The table lists the mean nearest-neighbour distance and formation energy of 15 crystals that contain indium, all calculated with LDA in the unnamed code.

| crystal | structure | mean nearest-neighbour distance (Å) | formation energy (eV/atom) |
|---|---|---|---|
| NbInO4 | Cmmm | 1.988 | -2.516 |
| AlGa2InO6 | R3 | 1.912 | -2.386 |
| YInCdO4 | R3m | 2.157 | -2.242 |
| Sc3InN4 | Pmmm | 2.216 | -1.679 |
| Ga3InCu4O8 | C2/m | 1.860 | -1.495 |
| Al3InN4 | Pm-3m | 2.109 | -0.941 |
| GaIn3S4 | I-42m | 2.520 | -0.554 |
| In4S3 | Pnnm | 2.569 | -0.505 |
| InPS4 | I-4 | 2.115 | -0.469 |
| In16Se11S | Pm | 2.680 | -0.409 |
| AlGa4In3As8 | R3m | 2.460 | -0.259 |
| GaIn3Te4 | I-42m | 2.852 | -0.247 |
| Zr2InAg | P4mm | 2.945 | -0.110 |
| MnInNiRh | Pmmm | 2.624 | -0.066 |
| InAg3Se2 | Pmmm | 2.617 | 0.273 |

As the mean nearest-neighbour distance goes up, the formation energy mostly goes up with it. GaIn3Te4 breaks this: its mean nearest-neighbour distance is larger than that of InAg3Se2, 2.852 Å against 2.617 Å, yet its formation energy is lower, -0.247 eV/atom against 0.273 eV/atom. Looking at mean nearest-neighbour distance, the range runs from 1.860 Å for Ga3InCu4O8 up to 2.945 Å for Zr2InAg. With mean nearest-neighbour distance values of 2.157 Å and 2.115 Å, YInCdO4 and InPS4 are close. Their formation energies, -2.242 eV/atom and -0.469 eV/atom, are far apart.